What follows is a table of 12 point defects in crystals that contain silicon. The density of states near the Fermi level, distance to the site's neighbours and change in volume per atom in it were calculated at the r2SCAN level with VASP 6.6.1.

```
crystal      crystal structure                      defect  DOS within 0.4 eV of the Fermi level (states/eV per atom)  mean distance to neighbours (Å)  change in volume (%)
Si2Ge3Sn2C                Pmm2                    12.5% Ga                                                        0.1                           2.1580                 −1.78
TiNbSi4                   F222                      25% Zr                                                        0.3                           2.8992                  2.06
Pd3PtSi2Ge2                 Pm                    12.5% Sn                                                        0.3                           2.7364                  1.53
TaSi2                   P6_222  Al-doped, cell of 27 atoms                                                        0.3                           2.8546                  0.68
NbSi2                   P6_222                    16.7% Ta                                                        0.3                           2.7052                 −0.12
Ta2NbSi6                  C222   V-doped, cell of 36 atoms                                                        0.3                           2.6464                 −1.09
NbSiC2                  P6_3mc  Ta-doped, cell of 32 atoms                                                        0.4                           2.0747                  0.01
NiSi                     P2_13                      25% Cu                                                        0.4                           2.4463                  3.89
BaAlSi                   P-6m2  Ca-doped, cell of 24 atoms                                                        0.4                           3.5069                 −2.26
Hf5Si3                P6_3/mcm                      10% Zr                                                        0.5                           3.1857                  0.54
YRu2Si2                 I4/mmm  Al-doped, cell of 25 atoms                                                        0.5                           2.4634                  0.98
Ti3IrSi4                    Pm                    6.25% Ga                                                        0.5                           2.6208                  0.47
```

If you compare the distance to the site's neighbours column with the density of states near the Fermi level column, there is no clear pattern between them in this set.